# Films that contain oxygen: band gap and ionisation energy

Below you'll find band gap and ionisation energy for 6 films that contain oxygen. These are calculated values. I used CP2K with PBE+D3(BJ). The structures were relaxed first, with r2SCAN. These calculations used them as they were.

```
crystal          crystal structure    film  band gap (eV)  ionisation energy (eV)
Mg2Ge3O8(100)                 C2/m  14.6 Å          3.139                   5.447
Si2N2O(110)                 Cmc2_1   9.4 Å          3.640                   6.677
K2O(110)              antifluorite   9.0 Å          1.107                   2.471
Zn2CuAs2O8(001)                P-1  12.6 Å          2.116                   7.687
SrBiClO2(100)                 Cmcm  11.4 Å          1.502                   5.816
Ca4P2O(100)                 I4/mmm   9.0 Å          0.983                   2.938
```

If you sort by band gap, the ionisation energy mostly rises along with it. A larger band gap tends to mean a higher ionisation energy. Mg2Ge3O8(100) and Zn2CuAs2O8(001) go against this. Mg2Ge3O8(100) has the larger band gap of the two (3.139 eV against 2.116 eV), but its ionisation energy is lower: 5.447 eV against 7.687 eV. Of all these crystals, Zn2CuAs2O8(001) has the highest ionisation energy and K2O(110) the lowest. The values are 7.687 eV and 2.471 eV.